### Calculated volume per atom and elastic constant C11 for crystals that contain silicon

Here is a table of 9 crystals that contain silicon with their volume per atom and elastic constant C11, all calculated with PBEsol in VASP 6.6.1.

| crystal | volume per atom (Å³) | C11 (GPa) |
|---|---|---|
| CaIn2Si2 (P4mm) | 27.142 | 76.8 |
| Si3As4 (P-43m) | 21.169 | 103.9 |
| Si3Pb (P-4m2) | 24.136 | 123.1 |
| SnSiO4 (F-43m) | 22.410 | 124.3 |
| SiGe3 (P-4m2) | 21.983 | 153.4 |
| ZrPdSi (half-Heusler) | 18.319 | 213.8 |
| PdPtSi (P-62m) | 14.190 | 300.4 |
| LaTaSiGeO8 (I-4m2) | 12.235 | 356.3 |
| NbSi3C4 (P-4m2) | 11.267 | 416.4 |

Crystals with a larger volume per atom tend to have a lower elastic constant C11, though this is a tendency rather than a strict rule. An example that does not fit is SnSiO4 against Si3As4: 22.410 Å³ against 21.169 Å³ in volume per atom, but 124.3 GPa against 103.9 GPa in elastic constant C11, so the elastic constant C11 of SnSiO4 is higher. Of all the entries, NbSi3C4 comes out with the highest elastic constant C11 (416.4 GPa) and CaIn2Si2 with the lowest (76.8 GPa).